**Films that contain phosphorus: density of states near the Fermi level, surface energy and band gap**

In this exercise we work with 7 films that contain phosphorus, whose density of states near the Fermi level, surface energy and band gap were computed at the PBEsol level in VASP.

```
crystal	crystal structure	film	DOS within 0.2 eV of the Fermi level (states/eV per atom)	surface energy (J/m²)	band gap (eV)
MoP(11-20)	P6_3/mmc	4.8 Å	0.658	2.398	0.00
Mn2PtRuP2(100)	Pmn2_1	3.6 Å	0.737	1.890	0.00
V2PC(11-20)	P6_3/mmc	7.6 Å	0.843	2.886	0.00
YP(001)	rock salt	16.8 Å	0.103	0.845	0.00
ZrVP(001)	Pnma	11.7 Å	0.745	2.513	0.00
Ru2P(010)	Pnma	5.8 Å	1.127	2.437	0.00
MoP2(010)	Cmc2_1	16.7 Å	0.241	1.574	0.00
```

If the rows are compared pairwise, the one with the higher surface energy usually also has the higher density of states near the Fermi level. Compare MoP(11-20) with Mn2PtRuP2(100). With 2.398 J/m² against 1.890 J/m², MoP(11-20) has the higher surface energy, and still its density of states near the Fermi level is lower: 0.658 states/eV per atom against 0.737 states/eV per atom.